In the table, 10 crystals of space group P2/m appear with their transverse speed of sound and shear modulus. Each value was calculated with PET-MAD-S 1.6 in UPET.

| crystal | transverse speed of sound (km/s) | shear modulus (GPa) |
|---|---|---|
| CuAu3Sn4 | 1.4 | 22 |
| CuAu3Si4 | 1.7 | 28 |
| LaLuF6 | 2.2 | 28 |
| AgW3 | 2.5 | 102 |
| TaWMo2 | 2.6 | 94 |
| HfTi2NbN4 | 3.9 | 130 |
| TaMo3N4 | 3.9 | 164 |
| NbMo3N4 | 4.4 | 173 |
| VMo3N4 | 4.6 | 175 |
| YSc2Al3N6 | 5.6 | 138 |

When the crystals were compared by transverse speed of sound and by shear modulus, a higher transverse speed of sound was mostly matched by a higher shear modulus. This did not hold for YSc2Al3N6 and NbMo3N4. Although the transverse speed of sound was higher for YSc2Al3N6 (5.6 km/s) than for NbMo3N4 (4.4 km/s), the shear modulus of YSc2Al3N6 (138 GPa) was lower than that of NbMo3N4 (173 GPa). The values VMo3N4 4.6 km/s, NbMo3N4 4.4 km/s, TaMo3N4 3.9 km/s showed the transverse speed of sound falling at each step as one element was taken further down its group. The transverse speed of sound was highest for YSc2Al3N6 and lowest for CuAu3Sn4, with values of 5.6 km/s and 1.4 km/s.